# Status of the densities of states near the Fermi level calculations for crystals that contain tungsten

I have now computed densities of states near the Fermi level for 13 crystals that contain tungsten with WC, running SIESTA 5.4.2, and the results are collected in the following table. I did not relax the structures in this step. They come from an earlier relaxation with r2SCAN. The mean atomic mass column is taken from the formulas and not from any of the runs.

\begin{tabular}{lrrr}
\hline
crystal & structure & DOS within 0.2 eV of the Fermi level (states/eV per atom) & mean atomic mass (u) \\
\hline
NbW3 & Cu3Au type & 1.448 & 161.1 \\
TaW & Cmm2 & 0.720 & 182.4 \\
NbW & Cmm2 & 0.665 & 138.4 \\
WMo & Cmm2 & 0.568 & 139.9 \\
NbAl5AgW2 & Fmm2 & 0.545 & 78.2 \\
WSnTe4 & P2/m & 0.541 & 135.5 \\
W2MoN3 & Amm2 & 0.520 & 84.3 \\
W2Ge3 & I4/mmm & 0.514 & 117.1 \\
NbW8 & I4/mmm & 0.426 & 173.7 \\
Ti2WSiC4 & P3m1 & 0.331 & 44.5 \\
WO2 & rutile & 0.319 & 71.9 \\
NbWGe4 & C2/m & 0.293 & 94.5 \\
TiAl6W & C2/m & 0.240 & 49.2 \\
\hline
\end{tabular}

Broadly, a crystal with a higher mean atomic mass also has a higher density of states near the Fermi level in these results. The trend does not hold for NbW8 and NbAl5AgW2. Although the mean atomic mass of NbW8 is higher (173.7 u compared with 78.2 u), its density of states near the Fermi level of 0.426 states/eV per atom is lower than the 0.545 states/eV per atom of NbAl5AgW2. NbW3 comes out with the highest density of states near the Fermi level in the table, 1.448 states/eV per atom, while the lowest density of states near the Fermi level, 0.240 states/eV per atom, belongs to TiAl6W.